For 9 crystals that contain caesium I calculated band gaps with PBE+D3(BJ). The runs were done in GPAW, and the results are in the table. All calculations use structures relaxed previously with PBE. The mean atomic mass is not a calculated result. It follows directly from the formula.

```
crystal              mean atomic mass (u)  band gap (eV)
CsRbCl2O6 (R3m)                     38.53            5.5
Cs2SnPbBr6 (P4/mmm)                107.12            1.1
CsRb3ICl3 (Pm-3m)                   77.82            4.4
Cs2Sn2I3Cl3 (Pmmm)                  99.03            0.3
Cs2SnI6 (Fm-3m)                    127.33            0.3
Cs2LiLaCl6 (Fm-3m)                  62.44            4.6
CsBiP2Se6 (P2_1)                    87.77            1.9
Cs2InBiCl6 (Fm-3m)                  80.23            1.3
Cs2InBiBrCl5 (I4mm)                 84.68            1.4
```

Mean band gap: 0.6 eV for the 3 crystals that contain tin, 3.2 eV for the remaining ones. Band gap and mean atomic mass run against each other here: a larger band gap mostly comes with a lower mean atomic mass. Compare CsBiP2Se6 with Cs2InBiCl6: band gap 1.9 eV against 1.3 eV, so CsBiP2Se6 has the larger band gap. Its mean atomic mass, 87.77 u, is still higher than the 80.23 u of Cs2InBiCl6. Calculations of this kind don't show whether all of these crystals can be made. Some of them exist only on paper.